The table below gives the heat capacity at 300 K, Grüneisen parameter, linear thermal expansion coefficient at 300 K and longitudinal speed of sound of 9 crystals of space group Pm-3m that contain nitrogen, as calculated with PET-OMAD-S in UPET.

```
crystal  isobaric heat capacity at 300 K (J/(K·mol of atoms))  Grüneisen parameter at 300 K  linear thermal expansion at 300 K (×10⁻⁶/K)  longitudinal speed of sound (km/s)
Ti3InN                                                     22                         1.605                                          9.1                                 5.7
Sc4SN3                                                     21                         2.817                                         15.0                                 9.1
Zr3InN4                                                    20                         1.702                                          7.2                                 7.0
Zr4CN3                                                     20                         1.661                                          6.4                                 7.6
Hf4CN3                                                     20                         1.727                                          6.1                                 5.9
Sc3HfN4                                                    19                         1.660                                          7.5                                 8.0
Sc3ZrN4                                                    19                         1.445                                          6.4                                 9.2
Ti4CN3                                                     18                         1.693                                          6.3                                 9.8
TiAl3N4                                                    17                         2.640                                         10.9                                11.2
```

The values of longitudinal speed of sound lie between 5.7 km/s, found for Ti3InN, and 11.2 km/s, found for TiAl3N4. The heat capacity at 300 K generally decreases as the longitudinal speed of sound increases. Where the longitudinal speed of sound is higher, the heat capacity at 300 K is for the most part lower. Compare Sc4SN3 and Zr3InN4: the longitudinal speed of sound is higher for Sc4SN3 (9.1 km/s against 7.0 km/s), whereas the heat capacity at 300 K of Sc4SN3 is higher (21 J/(K·mol of atoms) against 20 J/(K·mol of atoms)). This does not follow the tendency. A steady decline in the longitudinal speed of sound is seen as one element moves down its group: Ti4CN3 9.8 km/s, Zr4CN3 7.6 km/s, Hf4CN3 5.9 km/s.